Calculated density of states near the Fermi level, volume per atom, formation energy and electron mean free path at 300 K for crystals of three elements

The table below lists the density of states near the Fermi level, volume per atom, formation energy and electron mean free path at 300 K of 9 crystals of three elements, all calculated with r2SCAN in the unnamed code.

| crystal | structure | DOS within 0.2 eV of the Fermi level (states/eV per atom) | volume per atom (Å³) | formation energy (eV/atom) | electron mean free path at 300 K (nm) |
|---|---|---|---|---|---|
| Sr3InO | Pm-3m | 0.830 | 28.164 | -1.46 | 3.81 |
| Hf4C3N | Pm-3m | 0.165 | 12.262 | -1.39 | 12.59 |
| TiVN | P4/nmm | 0.449 | 10.977 | -1.36 | 7.96 |
| Al3RhIr2 | P4/mmm | 0.207 | 13.331 | -1.08 | 75.08 |
| LuPd2Sn | Heusler | 0.409 | 18.506 | -0.90 | 4.21 |
| ScPd2Sn | Heusler | 0.450 | 17.477 | -0.90 | 3.68 |
| Al3RhRu2 | P4/mmm | 0.571 | 13.230 | -0.89 | 11.18 |
| TaNi2Si2 | I4/mmm | 0.459 | 12.649 | -0.51 | 5.88 |
| TiVAs | P4/nmm | 0.555 | 15.962 | -0.51 | 6.55 |

- Of all the entries, Al3RhIr2 comes out with the longest electron mean free path at 300 K (75.08 nm) and ScPd2Sn with the shortest electron mean free path at 300 K (3.68 nm).
- There is a general tendency here: where the volume per atom is larger, the electron mean free path at 300 K is usually shorter.
- One exception is Al3RhIr2 against TiVN: Al3RhIr2 has the larger volume per atom (13.331 Å³ against 10.977 Å³), yet its electron mean free path at 300 K is longer, at 75.08 nm compared with 7.96 nm.